### Films with (10-10) faces: calculated ionisation energy, mean nearest-neighbour distance and minimum direct gap

For 12 films with (10-10) faces, the table reports ionisation energy, mean nearest-neighbour distance and minimum direct gap as obtained from calculations with PBEsol. These calculations were carried out in VASP.

```
crystal	crystal structure	film	ionisation energy (eV)	mean nearest-neighbour distance (Å)	minimum direct gap (eV)
SnO2(10-10)	P3_121	10.6 Å	7.653	1.98	1.3
MgSe(10-10)	wurtzite	18.3 Å	6.235	2.54	2.5
AlN(10-10)	–	8 Å, Al at the surface	5.710	1.82	2.7
ZnSe(10-10)	P6_3mc	10.4 Å	5.564	2.38	1.4
AlAs(10-10)	–	14 Å, As at the surface	5.360	2.43	1.6
HgSe(10-10)	wurtzite	3.8 Å	5.295	2.58	0.8
ZnTe(10-10)	–	11 Å, Te at the surface	5.160	2.58	1.7
TiSiC2(10-10)	P6_3mc	14.0 Å	4.896	1.90	0.5
NaSnSb(10-10)	P6_3mc	3.7 Å	4.621	2.88	0.7
InSb(10-10)	wurtzite	11.9 Å	4.546	2.80	0.6
ZrSiC2(10-10)	P6_3mc	8.5 Å	3.172	1.92	0.5
Li6SbAs(10-10)	R-3m	3.9 Å	2.446	2.49	0.3
```

Where the ionisation energy is higher, the minimum direct gap is usually larger as well. SnO2(10-10) runs against this tendency when compared with ZnTe(10-10). Its ionisation energy is higher, with 7.653 eV as opposed to 5.160 eV. Its minimum direct gap, however, is smaller, with 1.3 eV as opposed to 1.7 eV. AlN(10-10) shows the largest minimum direct gap in the table, with 2.7 eV. Li6SbAs(10-10) lies at the other end, with 0.3 eV.